We calculate the bulk modulus and c-axis product of resistivity and mean free path of 15 crystals of three elements with PBEsol, using VASP, and collect the results below.

\begin{tabular}{lrr}
\hline
crystal & bulk modulus (GPa) & c-axis product of resistivity and mean free path (×10⁻¹⁶ Ω m²) \\
\hline
In2Ni3Sn (P6/mmm) & 123.85 & 7.2 \\
VWC2 (P-3m1) & 345.52 & 7.6 \\
In2CuAu (P-3m1) & 87.78 & 8.5 \\
NbCo2Rh (P4/mmm) & 267.80 & 8.6 \\
ZrTa2C3 (I4/mmm) & 306.45 & 8.8 \\
TiTaC2 (R-3m) & 301.84 & 9.1 \\
TaNbC2 (P-4m2) & 228.24 & 10.6 \\
LaNi2P2 (I4/mmm) & 138.87 & 12.5 \\
NbCrGe (P3m1) & 161.40 & 13.7 \\
TaNbSi4 (P4/mmm) & 188.46 & 15.6 \\
HfV2C3 (P-3m1) & 294.99 & 16.3 \\
TaNbSi (P3m1) & 171.97 & 16.6 \\
AgSbTe2 (R-3m) & 61.00 & 22.4 \\
Al3RhIr2 (P4/mmm) & 236.62 & 25.7 \\
TiCoCu2 (P4mm) & 174.97 & 41.5 \\
\hline
\end{tabular}

TiCoCu2 tops the table in c-axis product of resistivity and mean free path with 41.5 ×10⁻¹⁶ Ω m². In2Ni3Sn sits at the bottom with 7.2 ×10⁻¹⁶ Ω m². The bulk modulus gives no useful indication of the c-axis product of resistivity and mean free path here. TaNbSi and TiCoCu2 have nearly the same bulk modulus, 171.97 GPa and 174.97 GPa, but clearly different c-axis products of resistivity and mean free path, 16.6 ×10⁻¹⁶ Ω m² and 41.5 ×10⁻¹⁶ Ω m².